The table lists density and volume per atom for 8 crystals of two elements. All values were calculated with PBE+SOC in the unnamed code.

\begin{tabular}{lrrr}
\hline
crystal & structure & density (g/cm³) & volume per atom (Å³) \\
\hline
HgTe & I-4m2 & 9.471 & 28.77 \\
NbC & rock salt & 7.725 & 11.28 \\
MoP & WC type & 7.251 & 14.53 \\
AgCl & rock salt & 5.390 & 22.07 \\
InAs & zinc blende & 5.323 & 29.59 \\
InP & zinc blende & 4.575 & 26.46 \\
BaB & rock salt & 4.198 & 29.30 \\
NaI & zinc blende & 2.709 & 45.94 \\
\hline
\end{tabular}

The highest density belongs to HgTe, at 9.471 g/cm³. The lowest belongs to NaI, at 2.709 g/cm³. Sorting by volume per atom roughly reverses the order by density. The crystals with a larger volume per atom mostly show a lower density. Not every pair fits. For HgTe, the volume per atom is 28.77 Å³, larger than the 14.53 Å³ of MoP. Its density of 9.471 g/cm³ is higher than the 7.251 g/cm³ of MoP. HgTe has the larger volume per atom. It is still the denser of the two. Its atoms are heavier on average: 164 u against 63 u for MoP. Density is mean atomic mass over volume per atom. The heavier atoms therefore account for the difference. Compare HgTe and BaB. Their volumes per atom are 28.77 Å³ and 29.30 Å³, nearly equal. Their densities are 9.471 g/cm³ and 4.198 g/cm³, clearly apart.